### Computed values of density and volume per atom for crystals of space group P3m1

Listed here are 10 crystals of space group P3m1 together with their density and volume per atom, each value having been calculated at the PBEsol level in Quantum ESPRESSO.

| crystal | density (g/cm³) | volume per atom (Å³) |
|---|---|---|
| AlIn5As2P4 | 4.775 | 25.4 |
| Ga2InAs3 | 5.404 | 24.5 |
| ZnCdSeS | 5.118 | 23.4 |
| InPN2 | 5.011 | 14.4 |
| ScGaIn2N4 | 5.901 | 14.1 |
| W5MoN6 | 13.167 | 11.6 |
| Co2NiRh | 10.151 | 11.4 |
| YSc3Al2O9 | 4.408 | 10.6 |
| ZrHfTi2Nb2N6 | 8.405 | 10.5 |
| YScBN3 | 5.066 | 10.2 |

Within this set, the volume per atom does not follow the density in any recognizable way. Density is the mean atomic mass divided by the volume per atom. With the mass in u and the volume in Å³, the quotient multiplied by 1.6605 gives the density in g/cm³.

The extremes of the density in this set are W5MoN6, at 13.167 g/cm³, and YSc3Al2O9, at 4.408 g/cm³, the former being the highest and the latter the lowest. For ZnCdSeS the density is 5.118 g/cm³ and for YScBN3 it is 5.066 g/cm³, nearly the same value, but the volume per atom is 23.4 Å³ for the former and 10.2 Å³ for the latter.